Values of formation energy, maximum zone-centre phonon frequency without LO shift and minimum optical phonon frequency were computed with PBEsol in VASP for 10 crystals that contain titanium. They are listed below. The mean atomic mass is not a result of the calculations. It follows directly from the chemical formula.

```
crystal                mean atomic mass (u)  formation energy (eV/atom)  max. phonon at Γ, no LO shift (cm⁻¹)  min. optical phonon at Γ (cm⁻¹)
TiRhSb (half-Heusler)                  90.8                     -0.8465                                 233.8                           208.73
Ti3Co (P4/mmm)                         50.6                     -0.2135                                 272.1                           152.78
Ti2NCl (P-3m1)                         36.3                     -1.4163                                 585.2                           101.14
NaTi2PC (P4mm)                         32.3                     -0.3929                                 601.7                           102.59
Sc2TiBiO6 (R3)                         44.3                     -2.8322                                 619.3                            88.12
TiRuCN (R3m)                           43.7                     -0.4907                                 634.2                           140.08
CaTi2PbO6 (Pmm2)                       43.9                     -2.8263                                 744.3                            80.91
YTiAl2O6 (I-42m)                       28.7                     -3.0680                                 806.8                          -240.13
TiSi4C5 (R3m)                          22.0                     -0.1886                                 882.1                           102.15
TiO2 (P6_422)                          26.6                     -3.0384                                 975.2                            11.87
```

TiSi4C5 has the highest formation energy (-0.1886 eV/atom) and YTiAl2O6 the lowest (-3.0680 eV/atom). Crystals with a higher formation energy mostly also have a higher minimum optical phonon frequency. TiSi4C5 has a higher formation energy than TiRhSb (-0.1886 eV/atom against -0.8465 eV/atom), but its minimum optical phonon frequency is lower (102.15 cm⁻¹ against 208.73 cm⁻¹). YTiAl2O6 and TiO2 differ little in formation energy (-3.0680 eV/atom against -3.0384 eV/atom) but clearly in minimum optical phonon frequency (-240.13 cm⁻¹ against 11.87 cm⁻¹). In the table of phonon frequencies, a negative value denotes an imaginary frequency. An imaginary frequency indicates that the structure is not stable in this form.